Each row of the table is one of 14 crystals that contain sulfur. The columns give the elastic constant C44, Debye temperature and elastic constant C13 from SevenNet-l3i5 calculations. SevenNet was used for all of them.

| crystal | C44 (GPa) | elastic Debye temperature (K) | C13 (GPa) |
|---|---|---|---|
| AlInS3 (R32) | 22.13 | 331.3 | 53.2 |
| Zr2TeS3 (R-3m) | 19.52 | 224.1 | 26.9 |
| Hg7SeS6 (R3m) | 11.62 | 151.2 | 35.6 |
| MgGaInS4 (R3m) | 22.03 | 260.1 | 51.6 |
| Sn2TeS (P4/mmm) | 11.77 | 206.6 | 16.6 |
| Gd8Se3SO8 (P-3m1) | 55.92 | 323.1 | 69.8 |
| MgHgS2 (P-4m2) | 20.52 | 202.0 | 39.9 |
| Al2GaInS6 (R3) | 21.50 | 352.2 | 52.9 |
| K2TaNbS6 (P4/mmm) | 21.88 | 333.7 | 38.8 |
| Mg4MnS5 (P3m1) | 16.38 | 333.8 | 41.0 |
| Cd6Se5S (R3) | 12.16 | 177.6 | 33.2 |
| Mg4Te2SeS (P4/mmm) | 28.88 | 299.3 | 33.2 |
| TlBiSeS (P4/mmm) | 10.82 | 154.6 | 28.7 |
| HgS (wurtzite) | 11.52 | 153.1 | 35.3 |

The range of the Debye temperature runs from 151.2 K for Hg7SeS6 to 352.2 K for Al2GaInS6. A higher Debye temperature usually means a higher elastic constant C44 in this table. The link is a tendency, not an exact one. Mg4MnS5 and MgGaInS4 do not fit the tendency. Mg4MnS5 has a higher Debye temperature (333.8 K, against 260.1 K for MgGaInS4). Its elastic constant C44 is lower all the same (16.38 GPa, against 22.03 GPa). Consider the 3 crystals that contain mercury. Their Debye temperature averages 168.8 K. For all other crystals, the average is 272.4 K.